In this section we turn to 12 films that contain rhodium, whose density of states near the Fermi level and work function were calculated with PBE using VASP and are set out in the table below. Before these calculations were made, the structures had been relaxed with a different method, PBEsol.

| crystal | crystal structure | film | DOS within 0.2 eV of the Fermi level (states/eV per atom) | work function (eV) |
|---|---|---|---|---|
| Li2GaRh(110) | F-43m | 8.4 Å | 0.44 | 3.6 |
| AuRhPb4(100) | I422 | 13.9 Å | 0.51 | 3.7 |
| RhSn(001) | P2_13 | 10.3 Å | 0.52 | 4.4 |
| Al3Rh(11-20) | P-6m2 | 8.7 Å | 0.56 | 4.1 |
| Al2CuRh(110) | P4/mmm | 4.2 Å | 0.58 | 4.7 |
| RhGe(100) | Pnma | 8.5 Å | 0.66 | 4.6 |
| Rh5Ru(100) | C2/m | 22.7 Å | 1.18 | 4.9 |
| RhRu2(001) | Cmcm | 10.7 Å | 1.33 | 5.1 |
| PtRh4(311) | – | 11 Å, Pt at the surface | 1.37 | 5.3 |
| CoRh(100) | – | 8 Å, Co at the surface | 1.43 | 5.0 |
| CoRh2Ru(100) | – | 8 Å, Ru at the surface | 1.53 | 5.2 |
| Pd2Rh3(0001) | – | 11 Å, Pd at the surface | 1.94 | 5.1 |

Of the crystals listed, Pd2Rh3(0001) has the highest density of states near the Fermi level, 1.94 states/eV per atom, and Li2GaRh(110) the lowest, at 0.44 states/eV per atom. A tendency can be seen between the two properties, in that a larger work function usually comes with a higher density of states near the Fermi level. The tendency does not hold everywhere. Compared with Pd2Rh3(0001), PtRh4(311) has the larger work function (5.3 eV against 5.1 eV) but a density of states near the Fermi level that is lower, 1.37 states/eV per atom against 1.94 states/eV per atom. Grouping the crystals shows a mean density of states near the Fermi level of 1.35 states/eV per atom for the 3 that contain ruthenium, set against 0.89 states/eV per atom for all the others.